Listed are 10 crystals of space group C2 and their formation energy, minimum direct gap and mean nearest-neighbour distance. The calculations used PBE and were carried out in VASP 6.6.1.

| crystal | formation energy (eV/atom) | minimum direct gap (eV) | mean nearest-neighbour distance (Å) |
|---|---|---|---|
| InB3O6 | -2.212 | 3.5 | 1.45 |
| HfCdSi2O7 | -2.718 | 3.7 | 1.73 |
| Na4SiCO6 | -1.904 | 2.9 | 1.74 |
| LaNb2AlO8 | -2.855 | 2.6 | 1.92 |
| LaTa2AlO8 | -2.951 | 3.5 | 1.93 |
| Zn2CdO3 | -1.267 | 0.2 | 2.04 |
| Al7As4P3 | -0.546 | 1.7 | 2.41 |
| K6TaNbSe16 | -0.709 | 0.7 | 2.65 |
| Na6TeSCl2 | -1.228 | 2.2 | 2.74 |
| K4Na4SiGe3As8 | -0.342 | 0.8 | 2.77 |

Where the minimum direct gap is larger, the mean nearest-neighbour distance is mostly smaller. Not every crystal fits. Na6TeSCl2 has the larger minimum direct gap (2.2 eV, against 0.2 eV for Zn2CdO3) but the larger mean nearest-neighbour distance (2.74 Å, against 2.04 Å).